Listed below are 9 crystals of three elements together with their density, minimum direct gap and mean nearest-neighbour distance. All values were obtained from PBEsol calculations performed in VASP.

\begin{tabular}{lrrr}
\hline
crystal & density (g/cm³) & minimum direct gap (eV) & mean nearest-neighbour distance (Å) \\
\hline
SnPb5Te6 (C2/m) & 8.032 & 0.39 & 3.18 \\
Al5GaSb6 (Pm) & 4.429 & 0.81 & 2.66 \\
Au3AsS3 (R3c) & 8.776 & 1.46 & 2.31 \\
CdPbSe2 (P3m1) & 6.038 & 1.51 & 2.71 \\
Mg3ZnS4 (P-6m2) & 2.713 & 1.62 & 2.44 \\
CsAsCl4 (Cmmm) & 2.842 & 2.17 & 2.61 \\
RbScO2 (R-3m) & 4.672 & 3.60 & 2.32 \\
RbK2Cl3 (I4/mmm) & 2.327 & 4.99 & 3.13 \\
CaSO4 (F-43m) & 1.494 & 5.18 & 1.60 \\
\hline
\end{tabular}

As a tendency, the density is lower for crystals whose minimum direct gap is larger. The tendency does not hold for CdPbSe2 and Al5GaSb6. Although the minimum direct gap of CdPbSe2 is larger (1.51 eV compared with 0.81 eV), its density, 6.038 g/cm³, is higher than that of Al5GaSb6, 4.429 g/cm³. Values of the density lie between 1.494 g/cm³, for CaSO4, and 8.776 g/cm³, for Au3AsS3.